## The minimum direct gap and electron affinity of films that contain hydrogen

The table lists the calculated minimum direct gap and electron affinity of 13 films that contain hydrogen, obtained at the PBEsol level with Quantum ESPRESSO 7.5.

```
crystal	crystal structure	film	minimum direct gap (eV)	electron affinity (eV)
Cs3HF2(001)	Immm	6.4 Å	3.09	0.8
CsRbH2(11-20)	R-3m	8.6 Å	2.15	0.9
Rb4HCl3(110)	P4/mmm	9.7 Å	3.17	0.9
BaH2(010)	Pnma	4.1 Å	2.62	1.6
Na4H2ICl(11-20)	–	7 Å, I at the surface	3.40	2.0
Li3Al3H2F10(110)	–	9 Å, H at the surface	5.79	2.0
BaAlAgH6(110)	F-43m	5.4 Å	1.95	2.9
Mg3H2I2Cl2(100)	–	7 Å, I at the surface	2.49	3.2
BaPbH6(11-20)	R-3m	3.6 Å	1.54	3.6
PbHBrO(100)	Pnma	10.9 Å	2.93	3.8
ScZn2Te3H(11-20)	P-6m2	9.7 Å	0.49	4.3
InHO2(100)	Pmn2_1	8.2 Å	1.59	4.7
YHSe(11-20)	P-6m2	3.8 Å	0.87	4.8
```

At one end of the range was Li3Al3H2F10(110), with a minimum direct gap of 5.79 eV. At the other was ScZn2Te3H(11-20), with 0.49 eV. The electron affinity and the minimum direct gap tended to move in opposite directions in this table. A counterexample came from Na4H2ICl(11-20) and CsRbH2(11-20): with 2.0 eV the electron affinity of Na4H2ICl(11-20) was larger than the 0.9 eV of CsRbH2(11-20), but its minimum direct gap of 3.40 eV was larger than 2.15 eV.